This table gathers calculated values of the band gap and electron affinity for 9 sheets that contain selenium. All of them come from PBEsol calculations run in Quantum ESPRESSO 7.5.

```
crystal	band gap (eV)	electron affinity (eV)
GeSnSe4	0.223	5.51
MgBi2Se4	0.934	4.24
VReSe4	1.145	4.05
PtSnTeSeS2	0.308	4.64
HgSbSe2S	0.748	5.05
HfPtSe4	0.601	4.58
Zr3PtSe8	0.224	5.11
In2Se3	0.425	5.76
BiSb3Se2S4	0.682	5.19
```

In general, a larger electron affinity goes along with a smaller band gap in these crystals, with some exceptions. Not every pair fits the tendency. The electron affinity of BiSb3Se2S4 (5.19 eV) is larger than that of PtSnTeSeS2 (4.64 eV), but the band gap of BiSb3Se2S4, 0.682 eV, is larger than the 0.308 eV found for PtSnTeSeS2. Another case that does not follow the tendency involves HgSbSe2S and HfPtSe4. The electron affinity of HgSbSe2S is larger (5.05 eV against 4.58 eV), but its band gap of 0.748 eV is larger than that of HfPtSe4, which is 0.601 eV. Among all entries, VReSe4 shows the largest band gap and GeSnSe4 the smallest band gap, with values of 1.145 eV and 0.223 eV respectively. If the crystals that contain platinum are taken separately, their 3 values of band gap average 0.378 eV, whereas the others average 0.693 eV.